Density, minimum direct gap, volume per atom and formation energy of crystals that contain aluminium

The following table holds calculated values. It gives the density, minimum direct gap, volume per atom and formation energy for 8 crystals that contain aluminium. The calculations used PBE+D3 in CP2K.

| crystal | density (g/cm³) | minimum direct gap (eV) | volume per atom (Å³) | formation energy (eV/atom) |
|---|---|---|---|---|
| LiAlBr4 (P-4m2) | 3.90 | 0.5 | 25.1 | -1.193 |
| Al4SbAs2P (P-42m) | 3.54 | 0.7 | 24.1 | -0.421 |
| LiAlCl4 (P-4m2) | 2.42 | 1.6 | 20.1 | -1.447 |
| AlGaIn2O6 (P-6m2) | 6.05 | 1.9 | 11.6 | -2.020 |
| AlHO2 (Cmc2_1) | 3.12 | 5.4 | 8.0 | -2.358 |
| Al2SiO5 (P-1) | 3.61 | 5.7 | 9.3 | -2.952 |
| Al2GaP2N (I-4m2) | 3.36 | 0.4 | 16.4 | -0.636 |
| Al2SeS (R3m) | 2.93 | 2.3 | 23.4 | -0.848 |

- As a rule, a higher formation energy goes with a smaller minimum direct gap in this table.
- Al2SeS and LiAlCl4 go against this tendency. The formation energy of Al2SeS is higher, at -0.848 eV/atom against -1.447 eV/atom. Yet its minimum direct gap is larger, at 2.3 eV against 1.6 eV.
- Consider the 3 crystals that contain oxygen. Their formation energy has a mean of -2.443 eV/atom. The other crystals have a mean formation energy of -0.909 eV/atom.
- The highest formation energy belongs to Al4SbAs2P. The lowest formation energy belongs to Al2SiO5.